This table covers 12 films with (010) faces that contain phosphorus. It shows the minimum direct gap, surface energy and electron affinity of each. The values were computed with PBE, using GPAW 26.7.0.

| crystal | crystal structure | film | minimum direct gap (eV) | surface energy (J/m²) | electron affinity (eV) |
|---|---|---|---|---|---|
| CoP2(010) | P2_1/c | 5.5 Å | 0.562 | 1.50 | 4.820 |
| Al2GaAsP2(010) | Imm2 | 11.7 Å | 1.708 | 0.91 | 4.230 |
| Al2AsP(010) | Cm | 9.9 Å | 1.162 | 0.79 | 4.585 |
| Al3As2P(010) | Imm2 | 12.0 Å | 1.613 | 0.75 | 4.177 |
| Al4SbAsP2(010) | Cm | 6.1 Å | 0.211 | 0.72 | 5.050 |
| Al2SbP(010) | Cm | 10.4 Å | 0.903 | 0.61 | 4.452 |
| Al2In2BP5(010) | Cm | 7.7 Å | 1.310 | 0.59 | 4.189 |
| Al4InAs2P3(010) | Cm | 4.0 Å | 2.151 | 0.58 | 3.687 |
| Ga3In2P5(010) | Cm | 4.0 Å | 2.071 | 0.55 | 3.489 |
| AlIn4SbP4(010) | Cm | 8.4 Å | 1.264 | 0.53 | 3.888 |
| In5As2P3(010) | Cm | 8.6 Å | 1.031 | 0.52 | 4.069 |
| P2Te3(010) | Pnma | 5.8 Å | 0.460 | 0.21 | 4.468 |

- Of all crystals here, Al4InAs2P3(010) has the largest minimum direct gap. Its value is 2.151 eV. The smallest minimum direct gap is that of Al4SbAsP2(010), at 0.211 eV.
- Crystals with a larger electron affinity mostly have a smaller minimum direct gap. This is a tendency, not a strict rule.
- Compare Al2GaAsP2(010) with AlIn4SbP4(010). The electron affinity is larger for Al2GaAsP2(010), at 4.230 eV against 3.888 eV. The minimum direct gap of Al2GaAsP2(010), 1.708 eV, is nevertheless larger than that of AlIn4SbP4(010), 1.264 eV.